# Calculated minimum direct gaps for crystals that contain chlorine

Below are the minimum direct gaps for 10 crystals that contain chlorine, calculated with HSE06 as implemented in Quantum ESPRESSO. These calculations start from structures that had already been relaxed with PBE+D3(BJ). The mean atomic mass column comes straight from the chemical formula rather than from the calculations.

```
crystal,structure,minimum direct gap (eV),mean atomic mass (u)
MgCl2,CdI2 type,6.89,31.7
MgCl2,P-4m2,6.30,31.7
MgCl2,Pmma,5.67,31.7
Ca2H2BrCl,P4mm,5.23,32.9
CdCl2,R-3m,4.84,61.1
Li2CuBr2Cl,P3m1,4.05,45.4
HfTiCl8,P2,3.74,51.0
TiCl4,P2/c,3.74,37.9
Na2CuBr2Cl,P3m1,3.40,50.8
ZrPCl,P3m1,2.65,52.5
```

On the whole, a larger minimum direct gap goes along with a lower mean atomic mass in this set. This does not hold for CdCl2 and Na2CuBr2Cl: the minimum direct gap of CdCl2 is larger (4.84 eV compared with 3.40 eV), but its mean atomic mass is higher, 61.1 u against 50.8 u. Looking at the minimum direct gap, the extremes are MgCl2 (CdI2 type) at 6.89 eV and ZrPCl at 2.65 eV.